We take 9 point defects in crystals that contain antimony and compare their defect formation energy and outward shift of the neighbours, calculated with SevenNet-l3i5 using SevenNet 0.13.0.

```
crystal      crystal structure                                                       defect  defect formation energy (eV)  mean outward shift of neighbours (Å)
PbSbBrO2                  I4mm                          Pb-on-Sb antisite, cell of 25 atoms                          -0.4                                  0.26
Al2GaIn2Sb5                R3m            In-on-Al antisite (site 1 of 2), cell of 30 atoms                           0.1                                  0.14
Ga3SbAs2                    Cm            Sb-on-As antisite (site 1 of 4), cell of 36 atoms                           0.5                                  0.12
In4Sb3As                 P-4m2            In-on-Sb antisite (site 1 of 2), cell of 32 atoms                           0.7                                  0.00
CrSb2                   I4/mcm                          Sb-on-Cr antisite, cell of 24 atoms                           1.0                                  0.19
In2SbAs                   P3m1  Sb-on-In antisite (next to 1 As and 3 Sb), cell of 36 atoms                           1.2                                  0.01
ScNiSb            half-Heusler                                 Ni vacancy, cell of 23 atoms                           1.2                                 -0.03
Al4InSb5                   R3m                   Al vacancy (site 3 of 4), cell of 29 atoms                           1.3                                 -0.25
Ga6SbAs5                    Cm                   As vacancy (site 1 of 5), cell of 23 atoms                           2.5                                 -0.18
```

As the defect formation energy goes up, the outward shift of the neighbours mostly goes down. The trend fails for the Sb-on-Cr antisite in CrSb2 and the Sb-on-As antisite in Ga3SbAs2. The Sb-on-Cr antisite in CrSb2 leads in defect formation energy, 1.0 eV to 0.5 eV, and yet its outward shift of the neighbours of 0.19 Å is larger than the 0.12 Å of the Sb-on-As antisite in Ga3SbAs2. The largest outward shift of the neighbours belongs to the Pb-on-Sb antisite in PbSbBrO2, at 0.26 Å, and the smallest outward shift of the neighbours to the Al vacancy in Al4InSb5, at -0.25 Å. The defects are neutral, and their energies refer to atoms exchanged with the pure elements.